# Computed band gap, electronic permittivity, mean nearest-neighbour distance and density for crystals that contain cerium

PBEsol calculations performed in VASP 6.6.1 provide the band gap, electronic permittivity, mean nearest-neighbour distance and density of the 7 crystals that contain cerium collected here.

| crystal | structure | band gap (eV) | electronic relative permittivity | mean nearest-neighbour distance (Å) | density (g/cm³) |
|---|---|---|---|---|---|
| BaNaCeAsO6 | F-43m | 1.745 | 5.08 | 2.0984 | 5.825 |
| CeHfO4 | P4/mmm | 1.898 | 6.67 | 2.2259 | 8.981 |
| Ce2ZrO6 | P-3m1 | 1.852 | 7.28 | 2.2431 | 6.988 |
| CeO2 | rutile | 2.093 | 6.32 | 2.2454 | 6.159 |
| Ce3HfO8 | Pm-3m | 1.918 | 7.30 | 2.2485 | 8.082 |
| Ce2SnO6 | P-3m1 | 1.546 | 7.59 | 2.2521 | 7.322 |
| CeO2 | fluorite | 1.966 | 7.82 | 2.3373 | 7.269 |

The highest electronic permittivity in the table belongs to CeO2 (fluorite) (7.82), the lowest electronic permittivity to BaNaCeAsO6 (5.08). A higher electronic permittivity is, for most entries, accompanied by a larger mean nearest-neighbour distance. Compared with CeO2 (rutile), CeHfO4 combines a higher electronic permittivity (6.67 versus 6.32) with a smaller mean nearest-neighbour distance (2.2259 Å versus 2.2454 Å), contrary to the tendency stated above.